The table lists the electron affinity, band gap and ionisation energy of 13 films with (110) faces, calculated with PBE+D3 in CP2K. Structural relaxation had been performed beforehand with PBE.

```json
[
  {"crystal": "MgTe(110)", "crystal structure": "zinc blende", "film": "20.7 Å", "electron affinity (eV)": 2.974, "band gap (eV)": 2.087, "ionisation energy (eV)": 5.1},
  {"crystal": "NaLaO2(110)", "crystal structure": "I4_1/amd", "film": "8.5 Å", "electron affinity (eV)": 1.651, "band gap (eV)": 1.615, "ionisation energy (eV)": 3.3},
  {"crystal": "Cs2GaAgF6(110)", "crystal structure": "Fm-3m", "film": "12.7 Å", "electron affinity (eV)": 3.697, "band gap (eV)": 2.705, "ionisation energy (eV)": 6.4},
  {"crystal": "LiCuO(110)", "crystal structure": "I4/mmm", "film": "12.0 Å", "electron affinity (eV)": 2.413, "band gap (eV)": 1.520, "ionisation energy (eV)": 3.9},
  {"crystal": "AlN(110)", "crystal structure": "zinc blende", "film": "6.2 Å", "electron affinity (eV)": 3.240, "band gap (eV)": 2.556, "ionisation energy (eV)": 5.8},
  {"crystal": "BaSe(110)", "crystal structure": "rock salt", "film": "9.4 Å", "electron affinity (eV)": 2.034, "band gap (eV)": 1.941, "ionisation energy (eV)": 4.0},
  {"crystal": "AgPS3(110)", "crystal structure": "C2/m", "film": "17.0 Å", "electron affinity (eV)": 4.312, "band gap (eV)": 1.431, "ionisation energy (eV)": 5.7},
  {"crystal": "Si2GeC(110)", "crystal structure": "Pmc2_1", "film": "12.0 Å", "electron affinity (eV)": 4.053, "band gap (eV)": 0.864, "ionisation energy (eV)": 4.9},
  {"crystal": "GeSnO4(110)", "crystal structure": "I4_1md", "film": "7.0 Å", "electron affinity (eV)": 6.536, "band gap (eV)": 1.554, "ionisation energy (eV)": 8.1},
  {"crystal": "Sb4Te3Se3(110)", "crystal structure": "C2/m", "film": "14.0 Å", "electron affinity (eV)": 4.317, "band gap (eV)": 0.610, "ionisation energy (eV)": 4.9},
  {"crystal": "Cs2LiCl3(110)", "crystal structure": "Cmcm", "film": "12.6 Å", "electron affinity (eV)": 1.190, "band gap (eV)": 4.320, "ionisation energy (eV)": 5.5},
  {"crystal": "InCuSe2(110)", "crystal structure": "I-42d", "film": "8.3 Å", "electron affinity (eV)": 4.368, "band gap (eV)": 0.613, "ionisation energy (eV)": 5.0},
  {"crystal": "AlAs(110)", "crystal structure": "zinc blende", "film": "10.1 Å", "electron affinity (eV)": 4.575, "band gap (eV)": 0.817, "ionisation energy (eV)": 5.4}
]
```

Among these crystals, the electron affinity was largest for GeSnO4(110), with 6.536 eV, and smallest for Cs2LiCl3(110), with 1.190 eV. A larger electron affinity was, as a rule, accompanied by a smaller band gap. Against this tendency, the electron affinity of Cs2GaAgF6(110) (3.697 eV) exceeded that of NaLaO2(110) (1.651 eV), while the band gap of Cs2GaAgF6(110), at 2.705 eV, was larger than that of NaLaO2(110), at 1.615 eV. The trend was likewise not followed by GeSnO4(110) relative to Si2GeC(110). The electron affinity was 6.536 eV for GeSnO4(110) and 4.053 eV for Si2GeC(110), while the band gap was 1.554 eV for GeSnO4(110) and 0.864 eV for Si2GeC(110), so a larger electron affinity was paired with a band gap that was larger.